The rows hold 15 crystals that contain aluminium. Their minimum optical phonon frequency and maximum zone-centre phonon frequency without LO shift are calculated values, obtained with r2SCAN in the unnamed plane-wave code. The mean atomic masses need no calculation. The formulas fix them.

| crystal | structure | mean atomic mass (u) | min. optical phonon at Γ (cm⁻¹) | max. phonon at Γ, no LO shift (cm⁻¹) |
|---|---|---|---|---|
| Al4Ni3Ru | P4/mmm | 48 | 165 | 429.11 |
| Al3GaO6 | Cm | 25 | 163 | 822.96 |
| MnAlCu2 | Heusler | 52 | 150 | 283.62 |
| TaAlCo2 | P4/mmm | 81 | 146 | 357.92 |
| TaAlNiIr | P4mm | 115 | 127 | 344.60 |
| HfAlCu2 | P4mm | 83 | 124 | 296.33 |
| Al6CuPt2 | I4/mmm | 68 | 91 | 315.31 |
| Al4SbAs3 | P-43m | 57 | 91 | 393.11 |
| ScAl2N3 | P3m1 | 23 | 78 | 831.35 |
| AlInBAs3 | Cm | 63 | 72 | 595.58 |
| Al3Ga2Sb5 | I-4m2 | 83 | 48 | 339.96 |
| Al3InSb4 | R3m | 85 | 35 | 325.78 |
| AlCuSe2 | P6_3/mmc | 62 | 13 | 392.53 |
| AlGaIn2Te4 | I-42m | 105 | -34 | 315.12 |
| YAlN2 | C2/m | 36 | -72 | 733.67 |

Where the maximum zone-centre phonon frequency without LO shift is higher, the mean atomic mass is mostly lower. TaAlNiIr breaks the tendency. With 344.60 cm⁻¹, its maximum zone-centre phonon frequency without LO shift is higher than the 283.62 cm⁻¹ of MnAlCu2. Its mean atomic mass of 115 u is higher than the 52 u of MnAlCu2.

Of the crystals, 4 contain copper. Their mean maximum zone-centre phonon frequency without LO shift is 321.95 cm⁻¹, against 499.01 cm⁻¹ for the others. Al6CuPt2 and AlGaIn2Te4 have nearly the same maximum zone-centre phonon frequency without LO shift, 315.31 cm⁻¹ and 315.12 cm⁻¹. Their mean atomic mass differs clearly, 68 u against 105 u.

The table lists imaginary frequencies as negative numbers. A structure with such a mode is not stable as given.